For 7 films that contain cobalt, the density of states near the Fermi level and work function listed here were calculated with LDA, using CP2K 2026.2. Structural relaxation preceded these calculations and was done with PBEsol.

| crystal | crystal structure | film | DOS within 0.2 eV of the Fermi level (states/eV per atom) | work function (eV) |
|---|---|---|---|---|
| CoNiB2(100) | Pmn2_1 | 5.9 Å | 0.61 | 5.47 |
| CoNiSi4(101) | P4/mmm | 9.2 Å | 0.23 | 5.17 |
| CoNi2Si6(100) | Immm | 5.7 Å | 0.57 | 5.08 |
| Al3CoNi2(010) | P2_1/m | 8.0 Å | 0.54 | 4.90 |
| CoNiSiGe(010) | P2_1/m | 4.9 Å | 0.64 | 4.69 |
| MnFe2Co(110) | P4mm | 3.9 Å | 1.08 | 4.16 |
| TiCoSi(10-10) | P-62m | 15.5 Å | 0.91 | 4.01 |

A higher density of states near the Fermi level is, for the most part, accompanied by a smaller work function. For CoNiB2(100), the density of states near the Fermi level of 0.61 states/eV per atom exceeds the 0.54 states/eV per atom of Al3CoNi2(010), yet its work function is larger, 5.47 eV against 4.90 eV, contrary to the trend. With 1.08 states/eV per atom, MnFe2Co(110) has the highest density of states near the Fermi level in the table, and CoNiSi4(101) has the lowest, at 0.23 states/eV per atom.